**Point defects in crystals that contain arsenic, calculated density of states near the Fermi level and maximum shift of a host atom**

We ran PBE calculations in VASP for 11 point defects in crystals that contain arsenic. The table shows the resulting density of states near the Fermi level and maximum shift of a host atom.

```
crystal     crystal structure                                                                 defect  DOS within 0.4 eV of the Fermi level (states/eV per atom)  max. shift of a host atom (Å)
Co2Cu2SbAs               P4mm                                           As vacancy, cell of 23 atoms                                                        0.8                          0.209
TiCu4As2P2             P4/mmm                                    As-on-Ti antisite, cell of 36 atoms                                                        0.5                          0.094
Al5InAs6                P-3m1                             As vacancy (site 3 of 3), cell of 35 atoms                                                        0.3                          0.207
SrPtAs               P6_3/mmc                                           Sr vacancy, cell of 23 atoms                                                        0.7                          0.043
Ga2AsN                   P3m1                                      As interstitial, cell of 37 atoms                                                        0.2                          1.069
MnCuAs                 P4/nmm                                           Mn vacancy, cell of 23 atoms                                                        0.4                          0.204
Ga2SbAs                   R3m                   Ga vacancy (next to 3 As and 1 Sb), cell of 27 atoms                                                        0.3                          0.384
Al2Ga2AsN3               P3m1                                           As vacancy, cell of 31 atoms                                                        0.1                          0.407
LaPd2As2               I4/mmm                                           Pd vacancy, cell of 24 atoms                                                        0.4                          0.154
SrNi2As2               I4/mmm  Ni vacancy, +1.2% biaxial strain in the (001) plane, cell of 24 atoms                                                        0.6                          0.055
Hg2AsI                    R3m                                     Hg-on-I antisite, cell of 28 atoms                                                        0.2                          0.262
```

In this table, the density of states near the Fermi level tends to drop as the maximum shift of a host atom rises. An example against the trend: the As vacancy in Co2Cu2SbAs has a maximum shift of a host atom of 0.209 Å, the As-on-Ti antisite in TiCu4As2P2 one of 0.094 Å. The density of states near the Fermi level of the As vacancy in Co2Cu2SbAs is 0.8 states/eV per atom, which is higher than 0.5 states/eV per atom for the As-on-Ti antisite in TiCu4As2P2.

The maximum shift of a host atom ranges from 0.043 Å for the Sr vacancy in SrPtAs to 1.069 Å for the As interstitial in Ga2AsN. Among the entries, 3 contain gallium. Their maximum shift of a host atom averages 0.620 Å, while the other crystals average 0.153 Å. The As vacancy in Co2Cu2SbAs has a maximum shift of a host atom of 0.209 Å and the As vacancy in Al5InAs6 one of 0.207 Å. Their density of states near the Fermi level values, 0.8 states/eV per atom and 0.3 states/eV per atom, lie well apart.